For each of 11 films with (001) faces the table gives electron affinity, ionisation energy and minimum direct gap from PBE calculations run in Quantum ESPRESSO 7.5. Geometries come from an earlier relaxation with PBEsol.

```
crystal       crystal structure              film  electron affinity (eV)  ionisation energy (eV)  minimum direct gap (eV)
SiGeO4(001)             P-42_1m            11.1 Å                   5.391                     6.4                      1.0
LuN(001)              rock salt             7.0 Å                   2.846                     3.2                      0.4
Si(001)                 diamond  13.6 Å, H-capped                   3.916                     4.9                      1.0
Ta2ZnO6(001)                 C2            11.7 Å                   2.098                     6.0                      3.9
NaCl(001)             rock salt             5.6 Å                   1.719                     6.8                      5.1
CdS(001)              rock salt            10.8 Å                   4.742                     5.1                      1.6
CsCl(001)             rock salt            10.4 Å                   1.079                     5.8                      4.7
BaH2(001)                  Pnma            11.6 Å                   1.092                     3.7                      2.7
ZnO(001)              rock salt            17.1 Å                   4.209                     5.1                      2.3
Ge(001)                 diamond   7.1 Å, H-capped                   3.453                     4.9                      1.5
ZrO2(001)                rutile             6.5 Å                   2.468                     6.5                      4.1
```

- No crystal in the table exceeds NaCl(001) in minimum direct gap (5.1 eV), and none falls below LuN(001) (0.4 eV).
- A larger electron affinity generally goes with a smaller minimum direct gap here, though not in every case.
- The tendency fails for CdS(001) compared with LuN(001). Its electron affinity is larger (4.742 eV against 2.846 eV), but its minimum direct gap is larger (1.6 eV against 0.4 eV).
- Compared with Ge(001), ZnO(001) too combines a larger electron affinity (4.209 eV against 3.453 eV) with a larger minimum direct gap (2.3 eV against 1.5 eV).
- With almost equal electron affinities, 1.079 eV for CsCl(001) and 1.092 eV for BaH2(001), the two crystals still differ clearly in minimum direct gap: 4.7 eV against 2.7 eV.